This table holds maximum zone-centre phonon frequency without LO shift and elastic constant C11 of 10 crystals of space group P-62m, each computed with PBE using the unnamed plane-wave code.

```json
[
  {"crystal": "Rb5AuSe3", "max. phonon at Γ, no LO shift (cm⁻¹)": 146.5, "C11 (GPa)": 21.94},
  {"crystal": "Rb5AgSe3", "max. phonon at Γ, no LO shift (cm⁻¹)": 146.1, "C11 (GPa)": 22.34},
  {"crystal": "Rb5CuSe3", "max. phonon at Γ, no LO shift (cm⁻¹)": 166.4, "C11 (GPa)": 22.73},
  {"crystal": "CaLiAs", "max. phonon at Γ, no LO shift (cm⁻¹)": 365.8, "C11 (GPa)": 82.42},
  {"crystal": "MgAgP", "max. phonon at Γ, no LO shift (cm⁻¹)": 286.6, "C11 (GPa)": 128.64},
  {"crystal": "MgCuP", "max. phonon at Γ, no LO shift (cm⁻¹)": 316.5, "C11 (GPa)": 170.80},
  {"crystal": "AlNi6Sn2", "max. phonon at Γ, no LO shift (cm⁻¹)": 361.0, "C11 (GPa)": 217.64},
  {"crystal": "PdPtSi", "max. phonon at Γ, no LO shift (cm⁻¹)": 369.7, "C11 (GPa)": 265.54},
  {"crystal": "Ta2WN3", "max. phonon at Γ, no LO shift (cm⁻¹)": 649.4, "C11 (GPa)": 466.81},
  {"crystal": "ZrTa2N3", "max. phonon at Γ, no LO shift (cm⁻¹)": 700.6, "C11 (GPa)": 483.92}
]
```

Where the maximum zone-centre phonon frequency without LO shift is higher, the elastic constant C11 is higher in most cases. Not every pair follows this. For CaLiAs the maximum zone-centre phonon frequency without LO shift is 365.8 cm⁻¹, for MgCuP it is 316.5 cm⁻¹, yet the elastic constant C11 of CaLiAs, at 82.42 GPa, is lower than the 170.80 GPa of MgCuP. Along Rb5CuSe3 166.4 cm⁻¹, Rb5AgSe3 146.1 cm⁻¹, Rb5AuSe3 146.5 cm⁻¹, one element moves down its group, but the maximum zone-centre phonon frequency without LO shift neither rises nor falls all the way.